This table holds calculated surface energy, band gap, ionisation energy and electron affinity of 19 films with (100) faces that contain sulfur. Method: PBEsol, program: VASP.

| crystal | crystal structure | film | surface energy (J/m²) | band gap (eV) | ionisation energy (eV) | electron affinity (eV) |
|---|---|---|---|---|---|---|
| TiCdCu2S4(100) | I-42m | 13.6 Å | 0.8 | 0.57 | 6.3 | 5.68 |
| GaAg2BS4(100) | I-4 | 13.7 Å | 0.7 | 0.96 | 5.7 | 4.75 |
| Mg4CdS5(100) | I-4m2 | 8.1 Å | 0.6 | 2.63 | 6.2 | 3.55 |
| HfSnS4(100) | P2_1 | 18.6 Å | 0.5 | 0.62 | 6.5 | 5.84 |
| Li3PS4(100) | I-42m | 5.5 Å | 0.5 | 2.68 | 5.7 | 3.01 |
| Zn4CdSe4S(100) | Imm2 | 6.0 Å | 0.4 | 1.89 | 5.7 | 3.83 |
| Zn5Se4S(100) | I-4m2 | 7.9 Å | 0.4 | 1.95 | 5.7 | 3.77 |
| ZnCd4Se2S3(100) | Imm2 | 8.2 Å | 0.4 | 1.66 | 5.9 | 4.25 |
| ZnCd2SeS2(100) | I-4m2 | 4.1 Å | 0.3 | 1.96 | 5.7 | 3.69 |
| BaSeS3(100) | P2_1/m | 21.7 Å | 0.3 | 1.01 | 4.8 | 3.76 |
| CuAgS(100) | Cmcm | 7.8 Å | 0.3 | 1.46 | 5.5 | 4.09 |
| Ag3AsS4(100) | Pmn2_1 | 7.7 Å | 0.3 | 1.41 | 5.8 | 4.38 |
| CdHgS2(100) | Pca2_1 | 10.8 Å | 0.3 | 0.95 | 5.7 | 4.77 |
| Pb5Se3S2(100) | I4/mmm | 4.3 Å | 0.3 | 1.56 | 4.8 | 3.26 |
| GePbSeS(100) | Pmn2_1 | 4.1 Å | 0.3 | 1.11 | 4.7 | 3.64 |
| AgAuS(100) | Cmcm | 4.5 Å | 0.2 | 2.06 | 5.2 | 3.14 |
| Te8S(100) | C2 | 14.7 Å | 0.2 | 0.50 | 4.7 | 4.20 |
| Hg5Te4S(100) | Imm2 | 9.1 Å | 0.2 | 0.67 | 5.0 | 4.34 |
| CsCSN(100) | Pnma | 15.9 Å | 0.1 | 4.27 | 5.6 | 1.28 |

Of all crystals here, CsCSN(100) has the largest band gap and Te8S(100) the smallest. Crystals with a larger electron affinity mostly have a smaller band gap. ZnCd4Se2S3(100) does not fit this trend. Its electron affinity is larger than that of BaSeS3(100) (4.25 eV against 3.76 eV), yet its band gap is larger (1.66 eV against 1.01 eV).